For 10 crystals that contain niobium, the Fermi velocity, mean nearest-neighbour distance, density of states near the Fermi level and density were obtained from PW91 calculations carried out with VASP, and the results are collected in the following table.

| crystal | structure | mean Fermi velocity (×10⁵ m/s) | mean nearest-neighbour distance (Å) | DOS within 0.2 eV of the Fermi level (states/eV per atom) | density (g/cm³) |
|---|---|---|---|---|---|
| NbMo | CsCl type | 8.386 | 2.8041 | 0.587 | 9.238 |
| NbW | Cmmm | 7.350 | 2.8016 | 0.641 | 13.488 |
| NbMo | Cmmm | 7.563 | 2.7915 | 0.638 | 9.251 |
| NbRu | P4/mmm | 4.442 | 2.7680 | 1.244 | 9.977 |
| TiNb2Re | P2/m | 3.865 | 2.7239 | 1.061 | 10.409 |
| NbRh | NiAs type | 4.051 | 2.6492 | 0.835 | 8.912 |
| TaNbSi | P3m1 | 5.259 | 2.5574 | 0.491 | 9.390 |
| NbC | rock salt | 7.779 | 2.2558 | 0.384 | 7.588 |
| Nb2C | CdI2 type | 2.957 | 2.1995 | 0.465 | 7.718 |
| NbVBC | R3m | 3.575 | 2.1674 | 0.494 | 6.462 |

The extremes of the mean nearest-neighbour distance in this set are NbMo (CsCl type), at 2.8041 Å, and NbVBC, at 2.1674 Å, the former being the largest and the latter the smallest. As a rule, those crystals whose mean nearest-neighbour distance is larger also have a density that is higher. Not every crystal fits. NbMo (CsCl type) has a larger mean nearest-neighbour distance than TiNb2Re (2.8041 Å against 2.7239 Å), but a lower density (9.238 g/cm³ against 10.409 g/cm³). For NbMo (CsCl type) the mean nearest-neighbour distance is 2.8041 Å and for NbW it is 2.8016 Å, nearly the same value, but the density is 9.238 g/cm³ for the former and 13.488 g/cm³ for the latter.